Calculated density and volume per atom of crystals of space group P6/mmm

For 8 crystals of space group P6/mmm, the density and volume per atom were calculated with PBE using VASP 6.6.1. The results are given in the table. The mean atomic mass is not a calculated result but follows directly from the chemical formula.

| crystal | density (g/cm³) | mean atomic mass (u) | volume per atom (Å³) |
|---|---|---|---|
| Rb2PbS2 | 2.99 | 88 | 49.11 |
| Sb2Se5 | 3.12 | 91 | 48.48 |
| MgCd3Se3 | 2.97 | 85 | 47.87 |
| GaInTe3 | 4.91 | 113 | 38.37 |
| InSe5 | 5.22 | 85 | 27.00 |
| HfTi2Ge3 | 7.61 | 82 | 17.89 |
| PbB2 | 8.99 | 76 | 14.08 |
| LiRu2 | 8.35 | 70 | 13.86 |

The density tends to decrease as the volume per atom increases: crystals whose volume per atom is larger mostly have a lower density. Although the volume per atom of Rb2PbS2 (49.11 Å³) is larger than that of MgCd3Se3 (47.87 Å³), the density of Rb2PbS2 (2.99 g/cm³) is higher than that of MgCd3Se3 (2.97 g/cm³). Volumes calculated with PBE tend to exceed measured values slightly, so the densities are slightly underestimated.